## Calculated densities of states near the Fermi level of crystals that contain silicon

The table lists the densities of states near the Fermi level of 9 crystals that contain silicon, calculated with revPBE in FLEUR MaX-R8.1. Before these calculations, the crystal structures were relaxed with PBEsol. Only the mean atomic mass is taken from the formula. The calculations do not supply it.

| crystal | DOS within 0.2 eV of the Fermi level (states/eV per atom) | mean atomic mass (u) |
|---|---|---|
| NiPt5Si3 (Amm2) | 0.22 | 124 |
| SiGe2Pb (P-4m2) | 0.08 | 95 |
| WSiGe (I4mm) | 0.15 | 95 |
| W3Si4Ge2 (I4/mmm) | 0.14 | 90 |
| LaIrSi3 (I4mm) | 0.32 | 83 |
| ZrIrSi3 (I4mm) | 0.40 | 74 |
| CoPt2Si6 (P-3m1) | 0.18 | 69 |
| Cr3Mo3Si2 (R32) | 0.64 | 63 |
| SiGe2C (P-4m2) | 0.06 | 46 |

At 0.64 states/eV per atom, the density of states near the Fermi level of Cr3Mo3Si2 is the highest. At 0.06 states/eV per atom, that of SiGe2C is the lowest. In this table, mean atomic mass and density of states near the Fermi level show no clear relation. The mean density of states near the Fermi level is 0.11 states/eV per atom among the 4 crystals that contain germanium and 0.35 states/eV per atom among the rest.